### Formation energy and density of crystals that contain tellurium

The table lists the formation energy and density of 9 crystals that contain tellurium, calculated with rev-vdW-DF2 in VASP 6.6.1. The mean atomic mass requires no calculation beyond the formula, so it is not a computed result.

```
crystal            formation energy (eV/atom)  mean atomic mass (u)  density (g/cm³)
PTeF (P-6m2)                          -0.1017                 59.19             5.19
ZrGeTe4 (Cmc2_1)                      -0.5189                112.38             6.31
W2Te3S (P-3m1)                        -0.2234                130.42             9.25
W3MoTe2Se2S4 (Pm)                     -0.6425                 99.07             8.03
Te3Se4O5 (Amm2)                       -0.2851                 64.89             4.63
Cd2Ge2Te2SeS (Pm)                     -0.2713                 92.04             6.06
PtWTe2Se2 (Pm)                        -0.1553                132.01             9.17
Zr2TeS3 (P3m1)                        -1.3366                 67.70             4.66
Hg3SnTeSe3 (Pm)                       -0.0988                135.62             7.63
```

Among these crystals, the density is highest for W2Te3S and lowest for Te3Se4O5, at 9.25 g/cm³ and 4.63 g/cm³ respectively. As a rule, the crystals with the higher density are also those whose mean atomic mass is higher. One counterexample is W2Te3S, whose density of 9.25 g/cm³ is higher than that of Hg3SnTeSe3 (7.63 g/cm³), although its mean atomic mass, 130.42 u, is lower than the 135.62 u of Hg3SnTeSe3. Although its atoms are heavier, Hg3SnTeSe3 is the less dense of the two because they take up more room, with a volume per atom of 29.5 Å³ against 23.4 Å³ for W2Te3S. Density is the mean atomic mass divided by the volume per atom, so the extra volume accounts for the result. Grouping the table shows a mean density of 8.82 g/cm³ among the 3 crystals that contain tungsten and of 5.75 g/cm³ among the remainder. Whether every one of these crystals can actually be made is not something these calculations reveal. Some are known only on paper.